For 9 crystals of space group P3m1, the minimum direct gap and effective hole mass given here were obtained from calculations with MS2, performed in VASP.

| crystal | minimum direct gap (eV) | hole mass (mₑ) |
|---|---|---|
| ScAlP2 | 2.124 | 1.91 |
| YAlO3 | 3.400 | 1.33 |
| Lu2YSc3O9 | 4.222 | 1.02 |
| LuYO3 | 4.698 | 0.84 |
| AlBP2 | 1.884 | 0.43 |
| GaAlP2 | 2.167 | 0.35 |
| AlInP2 | 2.052 | 0.34 |
| Al2BSb2As | 0.421 | 0.24 |
| Al2GaSb2As | 0.826 | 0.17 |

The largest minimum direct gap in the table belongs to LuYO3, with 4.698 eV. The smallest minimum direct gap is that of Al2BSb2As, with 0.421 eV. Crystals with a larger effective hole mass generally have a larger minimum direct gap as well, although the relation is not strict. A counterexample is provided by ScAlP2 and LuYO3. With an effective hole mass of 1.91 mₑ, ScAlP2 exceeds the 0.84 mₑ of LuYO3 in this respect, yet its minimum direct gap is smaller: 2.124 eV, as opposed to 4.698 eV for LuYO3.